For 6 films with (110) faces, the band gap, electron affinity and ionisation energy were calculated with BLYP using VASP 6.6.1, and the results are collected below. The structures used here come from an earlier relaxation with PBE.

```
crystal,crystal structure,film,band gap (eV),electron affinity (eV),ionisation energy (eV)
YScN2(110),P4/mmm,16.5 Å,0.158,2.851,3.0
ScBN2(110),C2/m,7.8 Å,1.882,2.262,4.1
InSb(110),zinc blende,7.0 Å,0.372,3.985,4.4
AlAs(110),zinc blende,12.2 Å,1.218,3.900,5.1
HfPtSe2S2(110),Imm2,5.3 Å,0.259,5.048,5.3
In2Ge2O7(110),C2/m,15.9 Å,1.458,5.798,7.3
```

In2Ge2O7(110) has the largest electron affinity in the table, at 5.798 eV, and ScBN2(110) the smallest, at 2.262 eV. As a rule, the electron affinity and the ionisation energy go up together here, though not in every case. It does not hold for YScN2(110) and ScBN2(110). Here the crystal with the larger electron affinity, YScN2(110) (2.851 eV against 2.262 eV), is also the one whose ionisation energy is lower (3.0 eV against 4.1 eV).